### The lattice parameter a, shear modulus and elastic constant C33 of crystals of space group P4/nmm that contain antimony from calculation

Listed in the table are the lattice parameter a, shear modulus and elastic constant C33 of 6 crystals of space group P4/nmm that contain antimony, computed with MACE-MPA-0 using the MACE code.

```json
[
  {"crystal": "TaSiSb", "a (Å)": 3.62, "shear modulus (GPa)": 99, "C33 (GPa)": 221.98},
  {"crystal": "YScSb", "a (Å)": 4.35, "shear modulus (GPa)": 42, "C33 (GPa)": 142.09},
  {"crystal": "PaSb2", "a (Å)": 4.34, "shear modulus (GPa)": 38, "C33 (GPa)": 143.16},
  {"crystal": "GdAuSb2", "a (Å)": 4.44, "shear modulus (GPa)": 31, "C33 (GPa)": 87.99},
  {"crystal": "LaAgBiSb", "a (Å)": 4.56, "shear modulus (GPa)": 29, "C33 (GPa)": 71.09},
  {"crystal": "LaMgBiSb", "a (Å)": 4.57, "shear modulus (GPa)": 26, "C33 (GPa)": 71.84}
]
```

A larger lattice parameter a and a lower shear modulus tend to go together in these crystals, even if not every crystal fits the pattern. Look at YScSb and PaSb2 to see that the rule is not strict: YScSb has a larger lattice parameter a (4.35 Å against 4.34 Å), but a higher shear modulus (42 GPa against 38 GPa). At one end of the range is TaSiSb, whose shear modulus is highest in the table at 99 GPa, and at the other end is LaMgBiSb, whose shear modulus is lowest, at 26 GPa.